In this example, 12 crystals of four elements are compared. Their Young's modulus, mean nearest-neighbour distance and bulk modulus were calculated with PBE, using the unnamed code.

| crystal | structure | Young's modulus (GPa) | mean nearest-neighbour distance (Å) | bulk modulus (GPa) |
|---|---|---|---|---|
| Si2GeSnO8 | Cmmm | 341.8 | 1.8403 | 227 |
| ZnCd2HgSe4 | Cm | 44.9 | 2.5852 | 46 |
| Al8CoCuRu2 | P4/mmm | 170.6 | 2.4805 | 118 |
| NbAu3SeS3 | R3m | 47.1 | 2.4374 | 35 |
| Ba2NaRuO6 | Fm-3m | 105.6 | 2.1420 | 82 |
| HfTiNi2O6 | R3 | 182.6 | 1.9778 | 165 |
| Zr2HfTa3N6 | P-62m | 419.2 | 2.2285 | 289 |
| LiInTeO | Pmm2 | 34.3 | 2.3185 | 35 |
| Mg2SiSnN4 | I-4 | 196.2 | 1.8978 | 144 |
| Na2Au2GePb | Cm | 40.8 | 2.8122 | 42 |
| Ba2TaAlO6 | Fm-3m | 234.4 | 2.1649 | 160 |
| Y2Sc3GaN6 | R3 | 132.8 | 2.0963 | 131 |

For Na2Au2GePb, the mean nearest-neighbour distance is largest in the table, at 2.8122 Å. For Si2GeSnO8, it is smallest, at 1.8403 Å. In general, the mean nearest-neighbour distance tends to be smaller where the bulk modulus is higher. This is a tendency, not a strict rule. An exception to this tendency is formed by Zr2HfTa3N6 and Mg2SiSnN4. The bulk modulus of Zr2HfTa3N6 is higher (289 GPa against 144 GPa), yet its mean nearest-neighbour distance (2.2285 Å) is larger than that of Mg2SiSnN4 (1.8978 Å). These results do not indicate whether each crystal can be made. Some of the crystals have so far been described only on paper.